### Crystals that contain nitrogen: band gaps

The table below gives the band gaps of 13 crystals that contain nitrogen, calculated with PBEsol+D3(BJ) in GPAW 26.7.0. These calculations start from structures that had already been relaxed with PBE. The mean atomic mass comes from the formula of each crystal rather than from the calculations. Band gaps calculated with PBEsol+D3(BJ) are usually smaller than measured ones.

```
crystal  structure  mean atomic mass (u)  band gap (eV)
GaIn2N3       P3m1                    57          0.000
Sn3N4       P6_3/m                    59          0.000
InN       wurtzite                    64          0.000
GaInN2       I-42d                    53          0.312
GaInN2      Pmc2_1                    53          0.365
Ga2InN3     P6_3mc                    49          0.439
GaInN2      Pna2_1                    53          0.507
InAlN2        P3m1                    42          0.834
Ca2NF         R-3m                    28          1.853
Ge3N4       P6_3/m                    39          1.864
AlGa5N6         Cm                    38          2.090
GaAlN2       P-4m2                    31          2.661
Si3N4       P6_3/m                    20          3.999
```

In most cases, a crystal whose mean atomic mass is higher has a smaller band gap. For AlGa5N6 and Ca2NF, the relation is reversed. The mean atomic mass of AlGa5N6 is higher (38 u against 28 u), but its band gap is larger (2.090 eV against 1.853 eV). Taking only the 7 crystals that contain indium, the band gap averages 0.351 eV. The remaining crystals average 2.078 eV.